### Point defects in crystals that contain antimony: distance to the site's neighbours and change in volume per atom

The data set covers 6 point defects in crystals that contain antimony. For each of them the table gives the distance to the site's neighbours and change in volume per atom, calculated with optB88-vdW in SIESTA.

```
crystal	crystal structure	defect	mean distance to neighbours (Å)	change in volume (%)
Bi5SbTe5Se4	P3m1	8.33% I	3.26	1.88
In4Sb3As	P-43m	Se-doped, cell of 32 atoms	2.87	1.09
AlInSbP	Cm	Si-doped, cell of 24 atoms	2.49	0.17
TlSbO2	P4mm	25% Zn, −2.25% biaxial strain in the (001) plane	2.05	-4.87
AlGa4In2Sb7	R3m	4.76% Se	2.74	0.00
GaIn3Sb4	Cm	25% S	2.67	-3.65
```

I see a tendency for crystals with a larger distance to the site's neighbours to have a larger change in volume per atom too, with some exceptions. AlGa4In2Sb7 with 4.76% Se has a larger distance to the site's neighbours than Si-doped AlInSbP (2.74 Å against 2.49 Å), yet its change in volume per atom is smaller (0.00 % against 0.17 %). In this table Bi5SbTe5Se4 with 8.33% I reaches the largest change in volume per atom, 1.88 %, while TlSbO2 with 25% Zn has the smallest change in volume per atom, −4.87 %.